## Net spin moment per atom and work function of films that contain oxygen

This brief covers 6 films that contain oxygen. Their net spin moment per atom and work function were calculated with LDA, run in CP2K. The geometries used were relaxed with PBE in advance.

```
crystal        crystal structure                     film  net moment per atom (μB)  work function (eV)
MnO(001)               rock salt                    6.7 Å                      2.45               2.833
VO2(001)                P4_2/mnm                    5.7 Å                      0.33               5.261
Ti3Se2O4(001)                  –   9 Å, Se at the surface                      0.09               5.548
Ti3SeO5(110)                   –  10 Å, Se at the surface                      0.02               5.629
Ni2O3(0001)                 R-3c                    8.8 Å                      0.37               5.704
Ti3SO5(110)                    –   10 Å, S at the surface                      0.01               6.026
```

The work function and the net spin moment per atom broadly run in opposite directions: crystals with a larger work function generally have a smaller net spin moment per atom. Compare Ni2O3(0001) with Ti3Se2O4(001): the work function is 5.704 eV against 5.548 eV, so larger for Ni2O3(0001), while the net spin moment per atom of Ni2O3(0001) is larger, 0.37 μB against 0.09 μB. The net spin moment per atom of MnO(001) is the largest in the table, at 2.45 μB, and that of Ti3SO5(110) the smallest, at 0.01 μB. The mean net spin moment per atom is 0.04 μB over the 3 crystals that contain titanium and 1.05 μB over the remainder.